# Ionisation energy, electron affinity and minimum direct gap in films that contain cadmium from calculations

The table below gives the ionisation energy, electron affinity and minimum direct gap for 6 films that contain cadmium. All numbers come from LDA calculations run in CP2K. These calculations start from structures that had already been relaxed with HSE06.

```json
[
  {"crystal": "Mg2CdSeS2(100)", "crystal structure": "Cmc2_1", "film": "12.3 Å", "ionisation energy (eV)": 6.20, "electron affinity (eV)": 3.908, "minimum direct gap (eV)": 2.3},
  {"crystal": "Mg2ZnCdO4(11-20)", "crystal structure": "P3m1", "film": "6.7 Å", "ionisation energy (eV)": 5.87, "electron affinity (eV)": 4.361, "minimum direct gap (eV)": 1.5},
  {"crystal": "Cd3Hg2SeS4(100)", "crystal structure": "I-4m2", "film": "8.3 Å", "ionisation energy (eV)": 5.70, "electron affinity (eV)": 4.775, "minimum direct gap (eV)": 0.9},
  {"crystal": "Zn2Cd3Te3S2(11-20)", "crystal structure": "R3m", "film": "8.5 Å", "ionisation energy (eV)": 5.59, "electron affinity (eV)": 4.130, "minimum direct gap (eV)": 1.5},
  {"crystal": "Zn4CdTeSe4(100)", "crystal structure": "Imm2", "film": "8.2 Å", "ionisation energy (eV)": 5.52, "electron affinity (eV)": 4.074, "minimum direct gap (eV)": 1.4},
  {"crystal": "Cd2SiSnP4(100)", "crystal structure": "I-4", "film": "14.4 Å", "ionisation energy (eV)": 5.15, "electron affinity (eV)": 4.239, "minimum direct gap (eV)": 0.9}
]
```

The minimum direct gap and the ionisation energy seem to rise together. There may be exceptions to this. Comparing Zn4CdTeSe4(100) and Cd3Hg2SeS4(100) shows an exception. The minimum direct gap is larger for Zn4CdTeSe4(100) (1.4 eV) than for Cd3Hg2SeS4(100) (0.9 eV). The ionisation energy, however, is lower for Zn4CdTeSe4(100) (5.52 eV) than for Cd3Hg2SeS4(100) (5.70 eV). The table spans values of the ionisation energy from 5.15 eV to 6.20 eV. The top value is found for Mg2CdSeS2(100). The bottom value is found for Cd2SiSnP4(100).